### Formation energy, bulk modulus and Poisson's ratio of crystals that contain tellurium

The table lists formation energy, bulk modulus and Poisson's ratio for 8 crystals that contain tellurium, calculated with PBE+D3(BJ) in Quantum ESPRESSO 7.5.

| crystal | formation energy (eV/atom) | bulk modulus (GPa) | Poisson's ratio |
|---|---|---|---|
| InTe (P-6m2) | -0.2654 | 23.3 | 0.25 |
| BiTeF (P6_3mc) | -1.1154 | 34.1 | 0.38 |
| In2TeSe (R3m) | -0.3575 | 25.2 | 0.26 |
| Al2TeSe (R3m) | -0.4392 | 27.7 | 0.24 |
| Bi2Te2ICl (P3m1) | -0.5704 | 23.3 | 0.27 |
| TeSe11 (C2) | 0.0032 | 29.1 | 0.23 |
| LaTeCl (P6_3mc) | -1.9217 | 43.3 | 0.33 |
| Sb2Te2ICl (P3m1) | -0.4470 | 24.7 | 0.26 |

Crystals with a higher formation energy mostly have a lower Poisson's ratio. Compare InTe and Al2TeSe: formation energy is -0.2654 eV/atom and -0.4392 eV/atom, Poisson's ratio is 0.25 and 0.24. So InTe has the higher formation energy but the higher Poisson's ratio. The 3 crystals that contain selenium have a mean Poisson's ratio of 0.24. The others average 0.30.